### Calculated maximum shift of a host atom and outward shift of the neighbours of point defects in crystals that contain caesium

Using VASP 6.6.1, we computed the maximum shift of a host atom and outward shift of the neighbours of 15 point defects in crystals that contain caesium at the r2SCAN level. The results are listed in the table.

| crystal | crystal structure | defect | max. shift of a host atom (Å) | mean outward shift of neighbours (Å) |
|---|---|---|---|---|
| Cs2ReCl6 | Fm-3m | Re vacancy, cell of 35 atoms | 0.65 | 0.648 |
| CsF | rock salt | Cs vacancy, cell of 31 atoms | 0.18 | 0.176 |
| CsCdF3 | cubic perovskite | Cd vacancy, cell of 39 atoms | 0.17 | 0.169 |
| Cs2Se | Pnma | Cs vacancy (4-fold site), cell of 23 atoms | 0.43 | 0.147 |
| CsBi2 | cubic Laves | Bi vacancy, cell of 23 atoms | 0.17 | 0.123 |
| Cs2InAgBr6 | Fm-3m | Ag-on-In antisite, cell of 40 atoms | 0.09 | 0.095 |
| CsRbTeSe4 | Cm | Te-on-Se antisite (site 2 of 2), cell of 28 atoms | 0.13 | 0.092 |
| Cs2LiYCl6 | Fm-3m | Cs vacancy, cell of 29 atoms | 0.07 | 0.032 |
| CsMgCl3 | P6_3/mmc | Cs vacancy, cell of 29 atoms | 0.05 | 0.029 |
| Cs2ZrI3Br3 | R3m | Zr vacancy, cell of 35 atoms | 1.75 | −0.071 |
| CsCaBr3 | P6_3/mmc | Br vacancy, cell of 29 atoms | 0.30 | −0.090 |
| CsSrCl3 | Cmcm | Cl vacancy (4-fold site), cell of 29 atoms | 0.12 | −0.091 |
| Cs2TeCl6 | Fm-3m | Cl vacancy, cell of 35 atoms | 0.24 | −0.239 |
| CsO2 | I4/mmm | O vacancy, cell of 23 atoms | 0.64 | −0.635 |
| CsP2H5O8 | P-1 | O vacancy (site 8 of 8), cell of 31 atoms | 0.73 | −0.661 |

Among the crystals considered, the Zr vacancy in Cs2ZrI3Br3 has the largest maximum shift of a host atom (1.75 Å), whereas the Cs vacancy in CsMgCl3 has the smallest maximum shift of a host atom (0.05 Å). The maximum shift of a host atom does not follow the outward shift of the neighbours in any clear way across the table. The mean maximum shift of a host atom is 0.71 Å among the 3 crystals that contain bromine and 0.30 Å among the remaining ones.